Calculated surface energy and electron affinity for films that contain oxygen

Here we look at 8 films that contain oxygen. Their surface energy and electron affinity were calculated with r2SCAN+D4, using the unnamed code, and are given in the table.

| crystal | crystal structure | film | surface energy (J/m²) | electron affinity (eV) |
|---|---|---|---|---|
| MgZn4O5(100) | C2/m | 13.0 Å | 2.460 | 4.7 |
| LaAlO3(11-20) | R-3c | 8.0 Å | 1.677 | 2.1 |
| In2O3(0001) | R-3c | 9.7 Å | 1.515 | 4.6 |
| LaCuO2(10-10) | R-3m | 6.7 Å | 1.419 | 3.5 |
| Mg3ZnO4(110) | P4/mmm | 10.6 Å | 1.155 | 1.8 |
| Sr3Al2O6(101) | I4/mmm | 11.0 Å | 1.152 | 1.8 |
| Ba2Sr2P2O(100) | I4/mmm | 12.1 Å | 0.909 | 2.1 |
| Sr3SiO(001) | Pnma | 14.1 Å | 0.693 | 1.5 |

In general, the electron affinity and the surface energy go up together, although not in every case. One case that goes against this is Ba2Sr2P2O(100) compared with Mg3ZnO4(110). With an electron affinity of 2.1 eV against 1.8 eV, Ba2Sr2P2O(100) has the larger electron affinity, but its surface energy of 0.909 J/m² is lower than the 1.155 J/m² of Mg3ZnO4(110).